For each of 12 films with (110) faces, the table records the minimum direct gap, surface energy and mean nearest-neighbour distance as calculated with HSE06 in the unnamed plane-wave code.

| crystal | crystal structure | film | minimum direct gap (eV) | surface energy (J/m²) | mean nearest-neighbour distance (Å) |
|---|---|---|---|---|---|
| Mg2V2O7(110) | C2/m | 5.0 Å | 4.6 | 0.50 | 1.7493 |
| Ti3Pb2O8(110) | C2/m | 5.3 Å | 4.3 | 0.65 | 1.9067 |
| LaNbO4(110) | C2/c | 4.9 Å | 5.8 | 0.79 | 1.9075 |
| YTaO4(110) | C2/c | 14.2 Å | 5.2 | 1.11 | 1.9523 |
| CuBSe2(110) | I-42d | 9.3 Å | 2.3 | 0.25 | 2.1113 |
| Sr2SnO4(110) | Cmce | 13.0 Å | 4.1 | 1.15 | 2.1326 |
| CdSiP2(110) | I-42d | 6.0 Å | 1.2 | 0.79 | 2.2793 |
| GaAlAs2(110) | I-42d | 14.0 Å | 2.0 | 0.76 | 2.4442 |
| Ga2GeTe(110) | I-42d | 8.4 Å | 1.5 | 0.55 | 2.5143 |
| Cd2SeS(110) | I-42d | 6.3 Å | 2.5 | 0.38 | 2.5152 |
| GaAlSb2(110) | I-42d | 13.0 Å | 1.6 | 0.59 | 2.6508 |
| MgHgTe2(110) | I-42d | 13.7 Å | 2.0 | 0.23 | 2.7726 |

The minimum direct gap and the mean nearest-neighbour distance broadly move in opposite directions: where the former is larger, the latter is usually smaller. Compared with CdSiP2(110), MgHgTe2(110) has the larger minimum direct gap (2.0 eV against 1.2 eV) and yet the larger mean nearest-neighbour distance (2.7726 Å against 2.2793 Å).

No crystal in the table exceeds the minimum direct gap of LaNbO4(110), which is 5.8 eV, and none falls below that of CdSiP2(110), which is 1.2 eV. Crystals that contain oxygen, 5 in number, show a mean minimum direct gap of 4.8 eV, compared with 1.9 eV for the rest.